Calculations with PBE+D3, carried out in CP2K, provide the volumes per atom of the 14 crystals that contain aluminium listed in the table below. Unlike the other columns, the mean atomic mass is not calculated but is determined by the formula alone.

```
crystal      structure  mean atomic mass (u)  volume per atom (Å³)
AlGaO3             R3c                    29                  9.29
Al2GaInO6           R3                    33                  9.91
Al4GaInN6           Cm                    31                 11.52
AlGaIn2O6           Cm                    42                 11.95
AlPO4              I-4                    20                 14.88
Al2Ga           I4/mmm                    41                 16.55
AlB5P6            Amm2                    22                 17.34
SrAl2Si2         P-3m1                    40                 22.24
AlIn2P3          I-4m2                    58                 24.06
AlGa4InAs6        C222                    73                 24.18
AlIn5Sb4N2          Pm                    93                 26.83
Al3InSb2AsP         Cm                    68                 26.95
Al2TeSe            R3m                    65                 28.37
Al3GaSb4         I-42m                    80                 29.85
```

Among these crystals, the volume per atom is largest for Al3GaSb4 (29.85 Å³) and smallest for AlGaO3 (9.29 Å³). Crystals with a larger volume per atom tend to have a higher mean atomic mass as well, although the relation is not strict. The tendency does not hold for AlPO4 and Al2GaInO6. The volume per atom is 14.88 Å³ for AlPO4 and 9.91 Å³ for Al2GaInO6, but the mean atomic mass of AlPO4, 20 u, is lower than the 33 u of Al2GaInO6. A further exception is found for AlB5P6 and AlGaIn2O6. Although AlB5P6 has the larger volume per atom (17.34 Å³ against 11.95 Å³), its mean atomic mass of 22 u is lower than that of AlGaIn2O6, which is 42 u. A mean volume per atom of 11.51 Å³ is found for the 4 crystals that contain oxygen, compared with 22.79 Å³ for the rest of the table.